Calculations with AK13, run in VASP, gave the effective hole mass, band gap and effective electron mass of 6 crystals with the half-Heusler structure, which are listed in the table. The crystal structures had been relaxed beforehand with r2SCAN. The mean atomic mass was derived from the formula of each crystal rather than calculated.

```
crystal	hole mass (mₑ)	mean atomic mass (u)	band gap (eV)	electron mass (mₑ)
HfIrSb	0.3	164	1.28	0.2
NbRuP	0.6	75	0.42	0.3
NbRuAs	0.7	90	0.51	0.3
NbRuBi	0.7	134	0.59	0.3
ZrIrSb	0.4	135	1.50	0.4
TiIrSb	0.6	121	1.04	0.7
```

Along the series TiIrSb 0.6 mₑ, ZrIrSb 0.4 mₑ, HfIrSb 0.3 mₑ, in which one element moved down its group while the rest stayed the same, every step lowered the effective hole mass. Across the table, the band gap was generally smaller for crystals whose effective hole mass was larger.

The tendency did not hold for NbRuBi and NbRuP. Although the effective hole mass of NbRuBi was larger (0.7 mₑ, compared with 0.6 mₑ), its band gap came out larger (0.59 eV, compared with 0.42 eV). We compared the 3 crystals that contain niobium with the rest: their mean effective hole mass was 0.7 mₑ, compared with 0.4 mₑ for the others.